# Calculated formation energy, volume per atom and density of crystals that contain hafnium

Using VASP 6.6.1 with PBEsol, the formation energy, volume per atom and density were calculated for 13 crystals that contain hafnium, and the table below gives the values.

```
crystal	formation energy (eV/atom)	volume per atom (Å³)	density (g/cm³)
Hf4CN2 (Cmme)	-1.4333	13.256	13.5
ZrHf2W3N6 (P-6)	-1.2627	11.497	13.0
Hf6Ga2Fe (P-62m)	-0.3847	18.502	12.6
Hf3Fe6Sn2C (P-3m1)	0.0758	13.281	11.7
HfNbSiGe (Pmm2)	-0.4440	16.733	9.2
HfCo6Si2Ge4 (P-6m2)	-0.4981	12.331	9.1
BaSrHf2O6 (P4/mmm)	-3.4824	14.037	8.0
Hf2SiGeO8 (Immm)	-2.8529	10.498	7.7
HfSn5O6 (P-6)	-1.4674	15.852	7.6
Ba3HfSnO7 (I4mm)	-2.8787	15.538	7.3
KYHf2O6 (Amm2)	-3.3312	13.560	7.1
ZrHfSi2O8 (P-4m2)	-3.0217	11.314	5.6
Cs4HfTiCl12 (R-3m)	-2.0058	29.970	3.6
```

Where the formation energy is higher, the density is mostly higher too. Cs4HfTiCl12 and BaSrHf2O6 run against this tendency: the formation energy of Cs4HfTiCl12 is higher (-2.0058 eV/atom against -3.4824 eV/atom), yet its density is lower (3.6 g/cm³ against 8.0 g/cm³).

Likewise, Hf3Fe6Sn2C has a higher formation energy than Hf4CN2 (0.0758 eV/atom versus -1.4333 eV/atom), while its density is lower, with 11.7 g/cm³ for Hf3Fe6Sn2C against 13.5 g/cm³ for Hf4CN2. Hf3Fe6Sn2C has the highest formation energy in the table, 0.0758 eV/atom, and BaSrHf2O6 the lowest formation energy, -3.4824 eV/atom. Averaged over the 6 crystals that contain oxygen, the formation energy is -2.8390 eV/atom. For the remaining crystals the mean is -0.8504 eV/atom.